## Crystals that contain ruthenium, band gap and net spin moment per atom

The table gives band gap and net spin moment per atom for 8 crystals that contain ruthenium, calculated with r2SCAN in Quantum ESPRESSO. All calculations use structures relaxed with PBEsol. Mean atomic mass needs no calculation and is derived from the formula.

| crystal | structure | band gap (eV) | net moment per atom (μB) | mean atomic mass (u) |
|---|---|---|---|---|
| TiNbCoRu | Imma | 0.0 | 0.436 | 75.2 |
| CoRu | CsCl type | 0.0 | 2.041 | 80.0 |
| NbCoNiRu | Pmmm | 0.0 | 0.373 | 77.9 |
| CoRu | P3m1 | 0.0 | 0.855 | 80.0 |
| Ba2LaRuO6 | R-3 | 1.3 | 0.300 | 61.1 |
| Sr3LiRuO6 | R-3c | 1.3 | 0.273 | 42.4 |
| BaSrLaRuO6 | R3 | 1.4 | 0.300 | 56.1 |
| Sr2LaRuO6 | R-3 | 1.4 | 0.300 | 51.1 |

A larger net spin moment per atom tends to go with a higher mean atomic mass, though not without exceptions. An exception is TiNbCoRu. Its net spin moment per atom, 0.436 μB, is larger than that of NbCoNiRu, 0.373 μB, but its mean atomic mass, 75.2 u, is lower than the 77.9 u of NbCoNiRu. The net spin moment per atom is largest for CoRu (CsCl type) and smallest for Sr3LiRuO6. For the 4 crystals that contain oxygen, the net spin moment per atom averages 0.293 μB. The remaining crystals average 0.926 μB.

Calculations of this kind do not establish that all of these crystals can be made. Some exist only on paper.